The table lists the mean nearest-neighbour distance and Fermi velocity of 7 crystals of the Cu3Au type, which I calculated with r2SCAN in the unnamed code.

```
crystal,mean nearest-neighbour distance (Å),mean Fermi velocity (×10⁵ m/s)
PdRu3,2.6925,5.3
NbRu3,2.7376,5.2
HfIr3,2.7874,5.2
ScGa3,2.8814,7.1
ZrAl3,2.8884,7.6
Al3In,2.9680,13.2
NbCd3,3.0204,4.9
```

The mean nearest-neighbour distance ranges from 2.6925 Å for PdRu3 to 3.0204 Å for NbCd3. In this table I see no clear relation between the Fermi velocity and the mean nearest-neighbour distance.